Calculated density and lattice parameter a for crystals of space group Im-3m that contain nickel

For 9 crystals of space group Im-3m that contain nickel, the density and lattice parameter a were calculated at the PET-OMAD-S level in UPET. The results are tabulated below.

```
crystal   density (g/cm³)  a (Å)
Al4NiOs3           11.712   5.94
Al4NiPt3           11.325   6.04
In4Ni3Ag            9.635   6.35
Al4Ni3Os            8.040   5.81
Al4Ni3Pt            7.942   5.85
Al4NiRh3            7.688   5.90
Al4Ni3Rh            6.593   5.80
YAl4Ni3             5.240   6.18
Y3Al4Ni             4.431   6.87
```

The density and the lattice parameter a appeared unrelated for this set. The lattice parameter a was largest for Y3Al4Ni (6.87 Å) and smallest for Al4Ni3Rh (5.80 Å).